The 13 crystals that contain potassium in this table are compared by maximum zone-centre phonon frequency without LO shift, density and volume per atom. The calculations used PBEsol and were run in VASP.

```
crystal    structure  max. phonon at Γ, no LO shift (cm⁻¹)  density (g/cm³)  volume per atom (Å³)
RbKAu2       Heusler                                 107.5            6.969                  30.9
KLuTe2          R-3m                                 145.8            5.857                  33.3
KAu3Se2        P-3m1                                 247.3            8.083                  27.0
K2CdHgCl6     P4/mmm                                 255.4            3.571                  28.1
KSbS2           C2/c                                 324.3            3.258                  28.7
K2CuP           Cmcm                                 354.1            2.821                  25.4
RbKS3         Cmc2_1                                 455.8            2.662                  27.5
K3Li3AsP         R3m                                 538.7            1.887                  26.8
KLiSnN2        P-4m2                                 554.4            3.767                  17.0
KNaZrN2        P-4m2                                 574.5            3.106                  19.4
KCuO2           Cmcm                                 664.6            3.226                  17.3
KScTi2O6      P4/mmm                                 833.5            4.067                  11.3
KAlMo2O8       P-3m1                                 994.8            3.400                  15.7
```

KAlMo2O8 has the highest maximum zone-centre phonon frequency without LO shift in the table (994.8 cm⁻¹). The lowest maximum zone-centre phonon frequency without LO shift is found for RbKAu2 (107.5 cm⁻¹). In most of the table, where the volume per atom is larger, the maximum zone-centre phonon frequency without LO shift is lower. Compare KSbS2 (volume per atom 28.7 Å³, maximum zone-centre phonon frequency without LO shift 324.3 cm⁻¹) with KAu3Se2 (volume per atom 27.0 Å³, maximum zone-centre phonon frequency without LO shift 247.3 cm⁻¹). The volume per atom is larger for KSbS2, but the maximum zone-centre phonon frequency without LO shift is higher, contrary to the tendency. Averaged over the 3 crystals that contain oxygen, the maximum zone-centre phonon frequency without LO shift is 831.0 cm⁻¹, compared with 355.8 cm⁻¹ for the rest.